Consider the following 17 crystals of space group R3m. Their density and mean nearest-neighbour distance were calculated using VASP 6.6.1 at the r2SCAN level, and the results are given in the table. The mean atomic mass listed here is fixed by the formula and is not part of the computed data. Calculations of this sort leave open whether all of these crystals can be made. Some of them exist only on paper.

```
crystal      density (g/cm³)  mean atomic mass (u)  mean nearest-neighbour distance (Å)
TaSiC2                 7.876                  58.3                                 1.96
MgZn2CdO4              5.344                  41.4                                 1.99
Al2In3AsN4             5.608                  52.9                                 2.05
LaFeO3                 6.692                  48.6                                 2.06
ZrTi2Ta2N5             9.790                  61.9                                 2.17
Hf2Si3Ge3C2            6.380                  68.3                                 2.17
CuSbS2                 4.749                  62.4                                 2.36
Al3B2Sb3As2            4.526                  61.8                                 2.37
Al2In3AsP4             4.129                  59.7                                 2.45
Al4CdAs4Te             4.326                  64.8                                 2.50
Ti3Cu7Mo3              8.305                  67.4                                 2.51
In5Sb4N                5.726                 107.5                                 2.64
SbP                    5.363                  76.4                                 2.64
In5Sb2As2P             5.427                  99.8                                 2.67
Al2Ga2InSb5            5.013                  91.7                                 2.68
Cd7Te5Se2              5.624                 113.1                                 2.76
SnBiSbSe4              6.640                 109.3                                 2.83
```

As a general tendency, where the mean atomic mass is higher, the mean nearest-neighbour distance is larger too. Compare Hf2Si3Ge3C2 with Al2In3AsP4: Hf2Si3Ge3C2 has the higher mean atomic mass, 68.3 u as against 59.7 u, and yet its mean nearest-neighbour distance (2.17 Å) is smaller than that of Al2In3AsP4 (2.45 Å). Comparing TaSiC2 with LaFeO3 gives another exception. Although TaSiC2 has the higher mean atomic mass, at 58.3 u against 48.6 u, its mean nearest-neighbour distance of 1.96 Å is smaller than the 2.06 Å found for LaFeO3.